Films with (10-10) faces: net spin moment per atom and work function

The net spin moment per atom and work function given here for 6 films with (10-10) faces are calculated values, obtained with r2SCAN in the unnamed plane-wave code. Before the present calculations, all structures had been relaxed using PBE.

| crystal | crystal structure | film | net moment per atom (μB) | work function (eV) |
|---|---|---|---|---|
| Ni(10-10) | hcp | 17.2 Å | 0.7 | 4.7 |
| Mn3CdTe4(10-10) | P-3m1 | 3.7 Å | 1.6 | 4.7 |
| Sc4V3In2N9(10-10) | – | 8 Å, In at the surface | 0.1 | 4.8 |
| NiPd5(10-10) | P-3m1 | 9.6 Å | 0.5 | 4.8 |
| CoRh(10-10) | R-3m | 3.8 Å | 1.7 | 4.6 |
| Mn3Ga2InNi6(10-10) | P-3m1 | 10.8 Å | 1.2 | 4.3 |

In most cases, the work function is smaller where the net spin moment per atom is larger. One departure is seen for Mn3CdTe4(10-10), whose net spin moment per atom of 1.6 μB is larger than the 1.2 μB of Mn3Ga2InNi6(10-10), while its work function of 4.7 eV is larger than the 4.3 eV of Mn3Ga2InNi6(10-10). With 1.7 μB, the net spin moment per atom of CoRh(10-10) is the largest in the table. That of Sc4V3In2N9(10-10), 0.1 μB, is the smallest.